For 11 aluminium vacancies, the outward shift of the neighbours, maximum gap near the Fermi level, maximum atomic spin moment and maximum shift of a host atom were calculated with PBEsol using the unnamed code, and the results are given below.

```
crystal      crystal structure                                      defect  mean outward shift of neighbours (Å)  max. gap near the Fermi level (eV)  max. spin moment of an atom (μB)  max. shift of a host atom (Å)
LiAlO2                    R-3m                Al vacancy, cell of 63 atoms                                  0.12                               6.114                               0.3                          0.125
ScAl3O6                     Cm  Al vacancy (site 2 of 3), cell of 29 atoms                                  0.14                               4.032                               0.5                          0.350
Li2AlGaO4                 C2/m                Al vacancy, cell of 31 atoms                                  0.16                               4.560                               0.4                          0.190
TaAlO4                    Pbcn                Al vacancy, cell of 47 atoms                                  0.16                               3.452                               0.3                          0.228
LiAl10CuO16               P2/m  Al vacancy (site 2 of 5), cell of 27 atoms                                  0.19                               3.178                               0.9                          0.241
Mg2Al3GaO8                R-3m                Al vacancy, cell of 27 atoms                                  0.19                               3.710                               0.5                          0.255
AlN                   wurtzite                Al vacancy, cell of 47 atoms                                  0.19                               3.239                               0.4                          0.201
Sc2AlGaO6                   R3                Al vacancy, cell of 39 atoms                                  0.23                               4.098                               0.4                          0.291
ScAlBi2O6                   R3                Al vacancy, cell of 39 atoms                                  0.24                               2.187                               0.0                          0.463
Al4GaIn7N12               P3m1  Al vacancy (site 1 of 2), cell of 23 atoms                                  0.34                               0.249                               0.5                          0.371
Na3LiAl4O8                  C2  Al vacancy (site 1 of 3), cell of 31 atoms                                  0.41                               3.619                               0.5                          0.525
```

Crystals with a larger maximum shift of a host atom mostly have a larger outward shift of the neighbours as well. The tendency does not hold for the Al vacancy in ScAl3O6 and the Al vacancy in AlN. Although the maximum shift of a host atom of the Al vacancy in ScAl3O6 is larger (0.350 Å against 0.201 Å), its outward shift of the neighbours is smaller (0.14 Å against 0.19 Å). The maximum shift of a host atom ranges from 0.125 Å for the Al vacancy in LiAlO2 to 0.525 Å for the Al vacancy in Na3LiAl4O8.